Below are 13 films that contain zirconium with their surface energy, mean nearest-neighbour distance and density of states near the Fermi level. The values come from r2SCAN calculations run in the unnamed code.

| crystal | crystal structure | film | surface energy (J/m²) | mean nearest-neighbour distance (Å) | DOS within 0.2 eV of the Fermi level (states/eV per atom) |
|---|---|---|---|---|---|
| Zr3O2(10-11) | R-3c | 6.9 Å | 1.772 | 2.1653 | 0.680 |
| ZrHfCN(11-20) | R3m | 9.8 Å | 3.323 | 2.1960 | 0.342 |
| ZrN(10-10) | NiAs type | 5.5 Å | 2.094 | 2.2022 | 0.334 |
| ZrHfN(100) | Cmmm | 15.0 Å | 2.258 | 2.2224 | 0.558 |
| ZrTaIr2Si2(100) | Pmn2_1 | 3.9 Å | 2.460 | 2.4810 | 0.589 |
| ZrPtGe2(100) | Pmn2_1 | 8.1 Å | 1.274 | 2.5818 | 0.459 |
| Zr2WSi2(100) | P4/mbm | 6.7 Å | 2.664 | 2.5872 | 0.867 |
| Zr2Ni(101) | I4/mcm | 6.0 Å | 1.855 | 2.5926 | 1.109 |
| Zr2Rh(101) | I4/mcm | 6.3 Å | 1.846 | 2.6507 | 1.206 |
| Zr2Al(101) | I4/mcm | 16.9 Å | 1.769 | 2.8255 | 1.034 |
| ZrAg(001) | P4/nmm | 6.5 Å | 2.614 | 2.8819 | 1.983 |
| Zr4AgAu(110) | P4/mmm | 9.2 Å | 1.829 | 2.9137 | 1.343 |
| Zr2Sb(100) | I4/mmm | 4.1 Å | 1.565 | 2.9380 | 1.276 |

The density of states near the Fermi level ranges from 0.334 states/eV per atom for ZrN(10-10) to 1.983 states/eV per atom for ZrAg(001). In most pairs of crystals, the one with the higher density of states near the Fermi level also has the larger mean nearest-neighbour distance. Not every crystal fits. Zr3O2(10-11) has the higher density of states near the Fermi level (0.680 states/eV per atom, against 0.459 states/eV per atom for ZrPtGe2(100)) but the smaller mean nearest-neighbour distance (2.1653 Å, against 2.5818 Å). The tendency also fails for ZrAg(001) and Zr2Sb(100). With 1.983 states/eV per atom against 1.276 states/eV per atom, ZrAg(001) has the higher density of states near the Fermi level, but its mean nearest-neighbour distance is smaller: 2.8819 Å compared with 2.9380 Å for Zr2Sb(100). Crystals that contain nitrogen, 3 in all, average 0.411 states/eV per atom in density of states near the Fermi level, against 1.055 states/eV per atom for the rest.